VASP was used with r2SCAN to calculate the effective hole mass, mean nearest-neighbour distance and effective electron mass of 8 crystals that contain lead. The table gives the results. The mean atomic mass comes from the formula alone. No calculation is needed for it.

```
crystal               hole mass (mₑ)  mean atomic mass (u)  mean nearest-neighbour distance (Å)  electron mass (mₑ)
PbTe (rock salt)               0.124                   167                                3.262               0.153
TlPbBr3 (I4/mcm)               0.275                   130                                3.083               0.246
Pb2SeS (P3m1)                  0.321                   131                                2.898               0.209
Zn2Pb6Se5S3 (Pm)               0.778                   117                                2.687               0.360
Ag2GePbSe4 (Ama2)              0.681                   101                                2.502               0.366
ZrSnPb2O6 (Pm)                 0.925                    72                                2.105               0.422
Sc2NbPb4BiO12 (Pmm2)           0.721                    71                                2.082               0.517
TiSnPb2O6 (R3m)                0.771                    68                                2.079               1.011
```

TiSnPb2O6 has the largest effective electron mass in the table, at 1.011 mₑ. PbTe has the smallest, at 0.153 mₑ. Every crystal's rank in effective electron mass is the mirror of its rank in mean atomic mass. 3 crystals in the table contain oxygen. Their mean effective electron mass is 0.650 mₑ. The others average 0.267 mₑ.